## Calculated minimum direct gaps for crystals that contain antimony

Computed values of the minimum direct gaps are given for 13 crystals that contain antimony. We used B3LYP within PySCF. The crystal structures were relaxed beforehand with PBE. The mean atomic mass column requires no calculation. The formula alone determines it.

| crystal | minimum direct gap (eV) | mean atomic mass (u) |
|---|---|---|
| In3Sb2P (I-4m2) | 0.4 | 103.16 |
| GaInSbAs (P3m1) | 0.5 | 95.31 |
| AlGa2SbP2 (P3m1) | 0.7 | 58.36 |
| AlIn3Sb3As (R3m) | 0.8 | 101.46 |
| AlInSbAs (P3m1) | 0.8 | 84.62 |
| AlInSbAs (R3m) | 0.8 | 84.62 |
| Al3GaSb4 (P-43m) | 1.7 | 79.71 |
| AlB2SbP2 (P3m1) | 1.8 | 38.72 |
| Ca3SbAs (Pmm2) | 1.8 | 63.38 |
| Al4SbP3 (Amm2) | 1.9 | 40.33 |
| Al3SbAs2 (I-4m2) | 2.4 | 58.76 |
| Al3SbAs2 (Imm2) | 2.6 | 58.76 |
| Li3Sb (Fm-3m) | 3.5 | 35.65 |

Li3Sb has the largest minimum direct gap in the table, at 3.5 eV. In3Sb2P has the smallest, at 0.4 eV. In most cases, the crystals with a higher mean atomic mass have a smaller minimum direct gap. Al3GaSb4 and AlGa2SbP2 form an exception. Al3GaSb4 leads in mean atomic mass, with 79.71 u against 58.36 u. Its minimum direct gap is larger nonetheless, with 1.7 eV against 0.7 eV. The trend likewise fails for Al3SbAs2 (Imm2) and AlB2SbP2. With 58.76 u against 38.72 u, Al3SbAs2 (Imm2) has the higher mean atomic mass. The minimum direct gap of Al3SbAs2 (Imm2) (2.6 eV) is still larger than that of AlB2SbP2 (1.8 eV). The mean atomic mass barely separates AlGa2SbP2 (58.36 u) from Al3SbAs2 (Imm2) (58.76 u). The minimum direct gap does, with 0.7 eV against 2.6 eV.

Calculations of this kind do not establish that each crystal can be made. Some of these crystals exist only on paper.